### Crystals that contain tin: volume per atom and minimum direct gap

For 14 crystals that contain tin we calculated the volume per atom and minimum direct gap with PBEsol in VASP, and the results are gathered in the table below. The mean atomic mass is not a result of the calculations but follows directly from the chemical formula.

```
crystal,mean atomic mass (u),volume per atom (Å³),minimum direct gap (eV)
Si4GeSnN8 (P1),29.7,10.721,2.925
Zn2SnO4 (spinel),44.8,11.560,0.438
Mg2GeSnO6 (Cm),33.6,11.826,0.566
SiGe4SnN8 (Pm),39.2,12.716,1.897
CdGe2SnN4 (Cm),54.1,13.488,0.651
KScSn2O6 (Pmm2),41.7,13.511,1.591
BaSr2Sn3O9 (P-3m1),54.2,13.631,1.369
BaCaSn2O6 (Pmm2),51.1,13.659,1.162
CsLaSn2O6 (I-42m),60.5,13.922,1.016
Zr3SnPb2O9 (P4/mmm),63.4,14.180,2.067
SnCO4 (R-3m),32.5,18.030,1.703
SnO2 (P6_422),50.2,22.671,1.994
SnPb6Te7 (R-3),161.1,33.103,0.486
Cs2SnPbIBr5 (Pmmm),111.8,40.826,0.645
```

Cs2SnPbIBr5 shows the largest volume per atom in this set, 40.826 Å³, and Si4GeSnN8 the smallest, 10.721 Å³. As a rule of thumb for this table, a larger volume per atom goes along with a higher mean atomic mass, though not in every case.

One exception to this is SnCO4, which has a larger volume per atom than CdGe2SnN4 (18.030 Å³ against 13.488 Å³), yet its mean atomic mass of 32.5 u is lower than the 54.1 u of CdGe2SnN4. Taken as a group, the 3 crystals that contain lead have a mean volume per atom of 29.370 Å³, the others one of 14.158 Å³.